### Mean nearest-neighbour distance and surface energy across a set of films with (11-20) faces

In SevenNet 0.13.0, with SevenNet-l3i5, the mean nearest-neighbour distance and surface energy were calculated for 6 films with (11-20) faces, and the table reports the results.

```json
[
  {"crystal": "CoIrSi4(11-20)", "crystal structure": "R-3m", "film": "5.8 Å", "mean nearest-neighbour distance (Å)": 2.335, "surface energy (J/m²)": 1.35},
  {"crystal": "CrCuSe2(11-20)", "crystal structure": "R3m", "film": "5.5 Å", "mean nearest-neighbour distance (Å)": 2.390, "surface energy (J/m²)": 0.44},
  {"crystal": "Ga2SbAs(11-20)", "crystal structure": "P3m1", "film": "10.6 Å", "mean nearest-neighbour distance (Å)": 2.505, "surface energy (J/m²)": 0.41},
  {"crystal": "AlGaSbP(11-20)", "crystal structure": "R3m", "film": "4.1 Å", "mean nearest-neighbour distance (Å)": 2.400, "surface energy (J/m²)": 0.41},
  {"crystal": "Bi4Te3(11-20)", "crystal structure": "R-3m", "film": "8.9 Å", "mean nearest-neighbour distance (Å)": 3.004, "surface energy (J/m²)": 0.27},
  {"crystal": "Co2NiSi6(11-20)", "crystal structure": "P-3m1", "film": "3.8 Å", "mean nearest-neighbour distance (Å)": 2.254, "surface energy (J/m²)": 1.58}
]
```

Of all entries, Co2NiSi6(11-20) shows the highest surface energy and Bi4Te3(11-20) the lowest, with 1.58 J/m² and 0.27 J/m² respectively. Where the surface energy is higher, the mean nearest-neighbour distance is usually smaller.